Listed are 9 crystals of 5 elements with their effective hole mass, mean nearest-neighbour distance and effective electron mass, all calculated with r2SCAN+D3(BJ) as implemented in VASP 6.6.1.

```
crystal,structure,hole mass (mₑ),mean nearest-neighbour distance (Å),electron mass (mₑ)
BiSb5Te3Se4S2,P1,0.47,2.78,0.136
GaSb3Te2Se3S,Cm,0.59,2.67,0.236
Sc4SbAs3Te4Se8,R3m,0.20,2.72,0.257
Bi4Sb4Te5SeS6,Pm,1.41,2.89,0.337
W3MoTe2Se2S4,Pm,0.94,2.48,0.551
W3MoTe2SeS5,Pm,0.91,2.46,0.655
W3MoTe2Se3S3,Pm,0.90,2.49,0.676
Ag2C2SN2O,Pm,0.81,1.48,0.685
W3MoTe2Se5S,Pm,0.98,2.53,0.696
```

- Crystals with a larger mean nearest-neighbour distance mostly have a smaller effective electron mass, though not without exception.
- Compare W3MoTe2Se5S with W3MoTe2SeS5: the mean nearest-neighbour distance is 2.53 Å against 2.46 Å, while the effective electron mass is 0.696 mₑ against 0.655 mₑ, so the effective electron mass of W3MoTe2Se5S is larger despite its larger mean nearest-neighbour distance.
- Another counterexample comes from Bi4Sb4Te5SeS6, whose mean nearest-neighbour distance (2.89 Å) is larger than that of GaSb3Te2Se3S (2.67 Å). Its effective electron mass, however, is larger, at 0.337 mₑ versus 0.236 mₑ for GaSb3Te2Se3S.